# Computed minimum direct gap, formation energy and mean nearest-neighbour distance of crystals that contain selenium

We calculated the minimum direct gap, formation energy and mean nearest-neighbour distance of 6 crystals that contain selenium with PBE+D3(BJ), using CP2K, and collected the results in the table below.

| crystal | structure | minimum direct gap (eV) | formation energy (eV/atom) | mean nearest-neighbour distance (Å) |
|---|---|---|---|---|
| BiSb3Te2Se4 | Pm | 0.20 | −0.21 | 2.87 |
| Li2CdSiSe4 | I-4 | 2.48 | −0.81 | 2.39 |
| Na2Bi2SeO3 | Imm2 | 1.60 | −1.02 | 2.40 |
| Sb2Se3 | Pnma | 0.80 | −0.24 | 2.71 |
| SrAl2B2Se7 | R32 | 1.85 | −0.51 | 2.13 |
| In4SeS3 | Pm | 1.38 | −0.61 | 2.56 |

Crystals with a higher formation energy mostly showed a smaller minimum direct gap. One deviation concerned Li2CdSiSe4 and Na2Bi2SeO3. Although Li2CdSiSe4 had the higher formation energy, with −0.81 eV/atom against −1.02 eV/atom, its minimum direct gap (2.48 eV) was larger than that of Na2Bi2SeO3 (1.60 eV). The calculations placed BiSb3Te2Se4 at the top of the range in formation energy, with −0.21 eV/atom, and Na2Bi2SeO3 at the bottom, with −1.02 eV/atom.